We calculated the maximum shift of a host atom and outward shift of the neighbours of 12 point defects in crystals that contain germanium with Tersoff in LAMMPS 22 Jul 2025, and the table collects the results.

| crystal | crystal structure | defect | max. shift of a host atom (Å) | mean outward shift of neighbours (Å) |
|---|---|---|---|---|
| Si5Ge | P3m1 | Si vacancy (site 7 of 10), cell of 35 atoms | 0.28 | 0.3 |
| Si9Ge | I-4 | Si vacancy (site 2 of 3), cell of 39 atoms | 0.24 | 0.2 |
| Si5Ge7 | Pm | Ge vacancy (site 5 of 7), cell of 23 atoms | 0.26 | 0.1 |
| Si2Ge | C2/m | Si vacancy (site 3 of 4), cell of 23 atoms | 0.23 | 0.1 |
| Si3Ge7 | R3m | Ge vacancy (site 5 of 7), cell of 29 atoms | 0.11 | 0.1 |
| Si3Ge5 | Cm | Ge vacancy (site 10 of 10), cell of 31 atoms | 0.12 | 0.1 |
| SiGe | C2/c | Ge-on-Si antisite, cell of 64 atoms | 0.04 | 0.0 |
| SiGe7 | Pmn2_1 | Si-on-Ge antisite (site 5 of 7), cell of 32 atoms | 0.03 | 0.0 |
| SiGe5 | P3m1 | Si-on-Ge antisite (site 2 of 5), cell of 24 atoms | 0.04 | 0.0 |
| SiGe11 | P3m1 | Si-on-Ge antisite (site 8 of 11), cell of 48 atoms | 0.04 | 0.0 |
| Si7Ge | Cm | Si-on-Ge antisite, cell of 32 atoms | 0.04 | 0.0 |
| Si4Ge | Imma | Si-on-Ge antisite, cell of 30 atoms | 0.03 | 0.0 |

Crystals with a larger outward shift of the neighbours mostly have a larger maximum shift of a host atom as well. For the Si vacancy in Si9Ge and the Ge vacancy in Si5Ge7, the outward shift of the neighbours is 0.2 Å and 0.1 Å, and the maximum shift of a host atom is 0.24 Å and 0.26 Å. Here the crystal with the larger outward shift of the neighbours has the smaller maximum shift of a host atom, against the tendency.